**Crystals of space group Fm-3m: band gap and volume per atom**

All values in the table are calculated results: the band gap and volume per atom of 6 crystals of space group Fm-3m, obtained with LAK in VASP.

| crystal | band gap (eV) | volume per atom (Å³) |
|---|---|---|
| Ca2ZrTiO6 | 3.099 | 12.89 |
| Sr2ZrTiO6 | 3.009 | 13.36 |
| Ba2ZrTiO6 | 2.861 | 14.14 |
| Cs3Sb | 1.161 | 50.47 |
| CuW3 | 0.000 | 15.36 |
| Si3Sn | 0.000 | 17.60 |

We can follow a single element down its group in Ca2ZrTiO6 3.099 eV, Sr2ZrTiO6 3.009 eV, Ba2ZrTiO6 2.861 eV. The band gap decreases at each step. When we compare the volume per atom with the band gap, we see that a larger volume per atom usually comes with a smaller band gap.

One case that goes against this is Cs3Sb compared with CuW3. With a volume per atom of 50.47 Å³ against 15.36 Å³, Cs3Sb has the larger volume per atom, but its band gap of 1.161 eV is larger than the 0.000 eV of CuW3. For the 3 crystals in the table that contain oxygen, the mean band gap comes to 2.990 eV. For all the others it is 0.387 eV.